The table below lists the distance to the site's neighbours and change in volume per atom of 14 point defects in crystals that contain antimony, calculated with SCAN in VASP.

| crystal | crystal structure | defect | mean distance to neighbours (Å) | change in volume (%) |
|---|---|---|---|---|
| Ag3Sb | Pmmn | 16.7% Pb | 3.33 | 13.475 |
| GeSnSb2Te3Se2 | Cm | 25% Pb | 3.10 | 1.558 |
| LiSb | P4/mmm | Au-doped, cell of 32 atoms | 3.07 | 0.165 |
| AlSb | zinc blende | 25% Pb | 2.94 | 8.225 |
| In3SbAs2 | I-4m2 | Te-doped, cell of 30 atoms | 2.90 | 1.065 |
| InSb | I-4m2 | 25% Sn, +1% biaxial strain in the (001) plane | 2.90 | 2.583 |
| TiSb2 | I4/mcm | As-doped, cell of 24 atoms | 2.82 | −1.254 |
| Ga6InSb5As2 | R3m | 16.7% Cd | 2.78 | 1.475 |
| Al4Sb3P | Cm | 16.7% Te | 2.73 | 0.236 |
| AlIn2SbAs2 | P3m1 | Hg-doped, cell of 24 atoms | 2.71 | 0.918 |
| Zr2CuSb3 | P-4m2 | 16.7% Si | 2.69 | −1.069 |
| BaCa2SbN | P4/mmm | 25% O | 2.60 | −0.849 |
| In4Sb3N | P-4m2 | 25% Cd | 2.36 | −1.566 |
| Al2Ga4SbAs5 | P3m1 | 25% Be | 2.35 | −2.361 |

Crystals with a larger distance to the site's neighbours generally have a larger change in volume per atom as well, although the trend is not without exceptions. For Au-doped LiSb and Ga6InSb5As2 with 16.7% Cd the pattern is reversed: Au-doped LiSb has the larger distance to the site's neighbours (3.07 Å vs 2.78 Å) but the smaller change in volume per atom (0.165 % vs 1.475 %). Ag3Sb with 16.7% Pb tops the table for distance to the site's neighbours with 3.33 Å, while Al2Ga4SbAs5 with 25% Be comes last with 2.35 Å.